### Substitution energy and distance to the site's neighbours of bismuth-doped crystals from calculation

Calculations with r2SCAN in the unnamed code supplied the substitution energy and distance to the site's neighbours shown here for 13 bismuth-doped crystals.

| crystal | crystal structure | defect | substitution energy (eV) | mean distance to neighbours (Å) |
|---|---|---|---|---|
| Cs2TeCl6 | Fm-3m | Bi-doped, cell of 36 atoms | -0.626 | 2.64 |
| Ti5Sn3 | P6_3/mcm | Bi-doped, cell of 32 atoms | 0.607 | 2.96 |
| GeSe2 | I-42d | Bi-doped, cell of 48 atoms | 1.224 | 2.73 |
| Ba3In2SeO5 | P4/mmm | Bi-doped, cell of 44 atoms | 3.307 | 3.93 |
| CoSi2 | fluorite | Bi-doped, cell of 24 atoms | 3.352 | 2.45 |
| Mg2InCuS4 | I-42m | Bi-doped, cell of 32 atoms | 3.608 | 2.74 |
| ZnS | R3m | Bi-doped, cell of 40 atoms | 3.963 | 2.60 |
| GeO2 | Pbcn | Bi-doped, cell of 24 atoms | 4.310 | 2.15 |
| HfSiN2O | P2_1 | Bi-doped, cell of 30 atoms | 7.034 | 2.18 |
| Ta2Nb3C5 | R-3m | Bi-doped, cell of 40 atoms | 7.725 | 2.36 |
| SiO2 | P3_221 | Bi-doped, cell of 27 atoms | 7.814 | 2.09 |
| TiZnO3 | R3c | Bi-doped, cell of 40 atoms | 7.862 | 2.14 |
| YScSi2O7 | C2 | Bi-doped, cell of 33 atoms | 8.343 | 2.06 |

As a rule, though not always, the entries with a higher substitution energy show a smaller distance to the site's neighbours. For Bi-doped Ba3In2SeO5 (substitution energy 3.307 eV, distance to the site's neighbours 3.93 Å) and Bi-doped Cs2TeCl6 (substitution energy -0.626 eV, distance to the site's neighbours 2.64 Å), the tendency fails: the higher substitution energy belongs to Bi-doped Ba3In2SeO5, yet its distance to the site's neighbours is larger. At 3.93 Å, the distance to the site's neighbours of Bi-doped Ba3In2SeO5 is the largest listed. Bi-doped YScSi2O7 sits at the other end with 2.06 Å. Neutral defects only, with energies for atoms exchanged with the pure elements.